Effective electron mass, mean nearest-neighbour distance, layer spacing and effective hole mass computed for sheets that contain antimony

The following table reports the effective electron mass, mean nearest-neighbour distance, layer spacing and effective hole mass of 7 sheets that contain antimony. All values were computed at the LDA level with CP2K 2026.2.

| crystal | form | electron mass (mₑ) | mean nearest-neighbour distance (Å) | layer spacing (Å) | hole mass (mₑ) |
|---|---|---|---|---|---|
| BiSbTe3 | 3 layers | 0.08 | 3.04 | 9.996 | 0.463 |
| BiSbTeSe2 | 2 layers | 0.09 | 2.87 | 9.468 | 0.259 |
| Sn2BiSb3Te8 | 2 layers | 0.09 | 3.03 | 13.605 | 0.255 |
| Sb2Te2Se | 2 layers | 0.09 | 2.94 | 9.674 | 0.188 |
| InSbSe3 | 2 layers | 0.16 | 2.74 | 9.124 | 0.400 |
| SbI3 | 2 layers | 0.32 | 3.00 | 6.674 | 1.742 |
| Ge3Sb2O9 | 2 layers | 1.97 | 1.76 | 4.681 | 1.642 |

The layer spacing ranges from 4.681 Å for Ge3Sb2O9 to 13.605 Å for Sn2BiSb3Te8. For most of the crystals, a larger layer spacing goes together with a smaller effective electron mass.

One departure from the trend involves Sn2BiSb3Te8 and BiSbTe3: Sn2BiSb3Te8 has the larger layer spacing of the two (13.605 Å versus 9.996 Å) but the larger effective electron mass (0.09 mₑ versus 0.08 mₑ). The 4 crystals that contain tellurium have a mean layer spacing of 10.686 Å, compared with 6.826 Å for the remainder.